For 9 films with (11-20) faces, the band gap, electron affinity and ionisation energy were calculated in SIESTA 5.4.2 at the LDA level and are listed in the table. The crystal structures were relaxed beforehand with PBEsol.

| crystal | crystal structure | film | band gap (eV) | electron affinity (eV) | ionisation energy (eV) |
|---|---|---|---|---|---|
| InF3(11-20) | R-3c | 5.4 Å | 3.23 | 6.562 | 9.793 |
| InAlN2(11-20) | R3m | 5.0 Å | 0.54 | 4.600 | 5.135 |
| ZnGeAsP(11-20) | R3m | 3.9 Å | 1.14 | 4.420 | 5.558 |
| Al2O3(11-20) | R-3 | 7.2 Å | 3.44 | 4.189 | 7.626 |
| Cd2TeSe(11-20) | P3m1 | 8.9 Å | 1.60 | 4.094 | 5.697 |
| YInTeSe(11-20) | R3m | 4.2 Å | 1.67 | 3.456 | 5.130 |
| AlB3N4(11-20) | P3m1 | 6.7 Å | 2.26 | 3.410 | 5.666 |
| Y2ScInN4(11-20) | R3m | 6.7 Å | 1.12 | 2.488 | 3.611 |
| Cs4CuRhC4(11-20) | P-3m1 | 11.2 Å | 0.97 | 0.897 | 1.871 |

There is a general tendency for the ionisation energy to be higher in crystals where the electron affinity is larger. An exception appears with InAlN2(11-20), whose electron affinity of 4.600 eV exceeds that of Cd2TeSe(11-20) (4.094 eV). Its ionisation energy, 5.135 eV, is nevertheless lower than that of Cd2TeSe(11-20), 5.697 eV. The largest electron affinity in the table belongs to InF3(11-20) (6.562 eV), the smallest to Cs4CuRhC4(11-20) (0.897 eV).